The table below lists the volume per atom, formation energy and maximum atomic spin moment of 7 crystals that contain rhenium, all calculated with PBE in VASP.

| crystal | volume per atom (Å³) | formation energy (eV/atom) | max. spin moment of an atom (μB) |
|---|---|---|---|
| Co3Re2B3C2 (Imm2) | 9.1 | 0.065 | 0.73 |
| TiCr4Re24 (I-43m) | 15.2 | 0.005 | 2.25 |
| MnRe11Si4 (Amm2) | 14.1 | −0.097 | 2.26 |
| Zr9V3ReSi (P6_3/mmc) | 20.0 | −0.192 | 0.00 |
| ZrFeRe (Amm2) | 16.1 | −0.297 | 1.94 |
| ZrCoRe (Amm2) | 15.7 | −0.323 | 0.00 |
| Hf9CoRe4 (P6_3/mmc) | 19.2 | −0.348 | 0.00 |

The highest formation energy belongs to Co3Re2B3C2, at 0.065 eV/atom. At the other end sits Hf9CoRe4, whose formation energy of −0.348 eV/atom is the lowest in the table. One trend stands out: when the volume per atom is larger, the formation energy is in most cases lower. Not every pair follows it. Compare Zr9V3ReSi and ZrCoRe: the volume per atom of Zr9V3ReSi is 20.0 Å³, that of ZrCoRe is 15.7 Å³, but for the formation energy we find −0.192 eV/atom for Zr9V3ReSi and −0.323 eV/atom for ZrCoRe, so the formation energy of Zr9V3ReSi is higher. Here is another way to group the data. Taking only the 3 crystals that contain zirconium, the mean formation energy is −0.271 eV/atom. All the others give −0.094 eV/atom.